Below are distance to the site's neighbours and change in volume per atom of 20 point defects in crystals that contain phosphorus. They come from PET-MAD-S 1.6 calculations run in UPET.

| crystal | crystal structure | defect | mean distance to neighbours (Å) | change in volume (%) |
|---|---|---|---|---|
| Ga3AsPN | P3m1 | Si-doped, cell of 24 atoms | 2.322 | 0.6 |
| AlGa10InAs2P10 | P1 | Si-doped, cell of 24 atoms | 2.370 | 0.9 |
| Ga6AsP5 | P3m1 | Ge-doped, cell of 36 atoms | 2.386 | 0.8 |
| AlInAsP | Pmm2 | Ga-doped, cell of 24 atoms | 2.411 | −0.1 |
| GaInAsP | C222 | Ge-doped, −2.4% biaxial strain in the (110) plane, cell of 32 atoms | 2.430 | 0.2 |
| ZnGeP2 | P-4m2 | S-doped, cell of 32 atoms | 2.435 | 0.4 |
| Al2In3P5 | R3m | Ge-doped, cell of 30 atoms | 2.506 | 1.1 |
| Al3Ga3Sb2P4 | Pmm2 | 16.7% Ge | 2.506 | 0.0 |
| Al4AsP3 | Amm2 | Hg-doped, −1.2% biaxial strain in the (001) plane, cell of 32 atoms | 2.514 | 0.9 |
| GaIn2P3 | P3m1 | Sn-doped, cell of 24 atoms | 2.521 | 0.1 |
| HfRuP | P-62m | B-doped, cell of 27 atoms | 2.539 | −1.2 |
| AlInP2 | R3m | 14.3% Sn | 2.550 | 1.7 |
| Al2AsP | R3m | 25% Sn | 2.563 | 3.5 |
| Ta2Nb2AsP3 | Pmm2 | 16.7% Si | 2.564 | 0.8 |
| TaNbP2 | Pc | 25% Si | 2.564 | 1.7 |
| MoP | WC type | Te-doped, −0.8% biaxial strain in the (0001) plane, cell of 36 atoms | 2.596 | 1.2 |
| AlGaSbP | R3m | Se-doped, cell of 28 atoms | 2.662 | 1.8 |
| WMoSb2P2 | Cm | 25% Te | 2.714 | 0.6 |
| InP | wurtzite | Se-doped, cell of 36 atoms | 2.731 | 0.9 |
| HgP2 | P6_3/mmc | 25% Ag | 3.091 | −5.7 |

No clear pattern links the distance to the site's neighbours to the change in volume per atom in this set. The change in volume per atom ranges from −5.7 % for HgP2 with 25% Ag to 3.5 % for Al2AsP with 25% Sn. B-doped HfRuP and Al2AsP with 25% Sn have nearly the same distance to the site's neighbours, 2.539 Å and 2.563 Å. Their change in volume per atom differs clearly: −1.2 % against 3.5 %.